Calculated net spin moment per atom and volume per atom of crystals of three elements

Calculated with PBE in Quantum ESPRESSO 7.5, the net spin moment per atom and volume per atom of 7 crystals of three elements are collected in the table below.

<table>
<tr><th>crystal</th><th>structure</th><th>net moment per atom (μB)</th><th>volume per atom (Å³)</th></tr>
<tr><td>TaCo6W</td><td>P-6m2</td><td>0.19</td><td>11.7</td></tr>
<tr><td>Al3CdNi12</td><td>P4/mmm</td><td>0.20</td><td>11.8</td></tr>
<tr><td>HfCoSi</td><td>half-Heusler</td><td>0.28</td><td>16.1</td></tr>
<tr><td>RbVCl3</td><td>P6_3/mmc</td><td>0.60</td><td>27.6</td></tr>
<tr><td>Co2CuRu</td><td>Cm</td><td>0.94</td><td>12.0</td></tr>
<tr><td>Mn3CoN</td><td>R3m</td><td>0.97</td><td>10.9</td></tr>
<tr><td>TiFeCo2</td><td>Heusler</td><td>1.35</td><td>12.4</td></tr>
</table>

Among these crystals, RbVCl3 has the largest volume per atom, at 27.6 Å³, while Mn3CoN has the smallest, at 10.9 Å³. In this table, the volume per atom and the net spin moment per atom show no clear relation.